# Calculated longitudinal speed of sound, transverse speed of sound, mean nearest-neighbour distance and formation energy of crystals of space group P1

The table below lists the longitudinal speed of sound, transverse speed of sound, mean nearest-neighbour distance and formation energy of 17 crystals of space group P1, all of which were calculated with PET-MAD-S 1.6 in UPET 0.3.1.

```
crystal         longitudinal speed of sound (km/s)  transverse speed of sound (km/s)  mean nearest-neighbour distance (Å)  formation energy (eV/atom)
In10Sb3As6P                                    3.9                             2.067                                2.655                      -0.319
In10SbAs6P3                                    4.1                             2.180                                2.604                      -0.353
Nb2AsP                                         6.3                             3.597                                2.552                      -0.946
ZnAg2GeTe2Se2                                  3.4                             1.624                                2.529                      -0.310
In2Se2S                                        3.0                             1.677                                2.525                      -0.711
Zn2Pb2SbAsP2                                   3.8                             2.062                                2.480                      -0.069
ZnAu2GeTe2Se2                                  2.2                             1.219                                2.471                      -0.223
Zn2Sn2SbAsP2                                   4.5                             2.543                                2.462                      -0.212
ZnCu2GeTeSe3                                   4.1                             2.140                                2.433                      -0.380
Zn2Ge2SbAsP2                                   4.9                             2.830                                2.400                      -0.189
Mg4Ga2Ag2Se3S5                                 4.6                             2.215                                2.382                      -1.102
Zn2Si2SbAsP2                                   5.5                             3.223                                2.344                      -0.241
Si2Sn2Se7S                                     3.0                             1.756                                2.292                      -0.481
Y2Sc4AlGaN8                                    8.1                             4.883                                2.134                      -1.719
Al2Ga3InAs2N4                                  6.4                             3.613                                2.041                      -0.554
Al7GaP4N4                                      8.7                             4.989                                2.029                      -0.853
MgZn3Si4N8                                     8.9                             5.173                                1.815                      -1.101
```

There is a tendency in the table for a higher transverse speed of sound to go together with a higher longitudinal speed of sound, even if not every crystal fits it. One exception can be seen when comparing Si2Sn2Se7S with ZnAg2GeTe2Se2. Although Si2Sn2Se7S has the higher transverse speed of sound (1.756 km/s against 1.624 km/s), its longitudinal speed of sound of 3.0 km/s is lower than that of ZnAg2GeTe2Se2, which is 3.4 km/s. The series Zn2Si2SbAsP2 3.223 km/s, Zn2Ge2SbAsP2 2.830 km/s, Zn2Sn2SbAsP2 2.543 km/s, Zn2Pb2SbAsP2 2.062 km/s shows a steady fall in transverse speed of sound as one element is replaced by the next one down its group.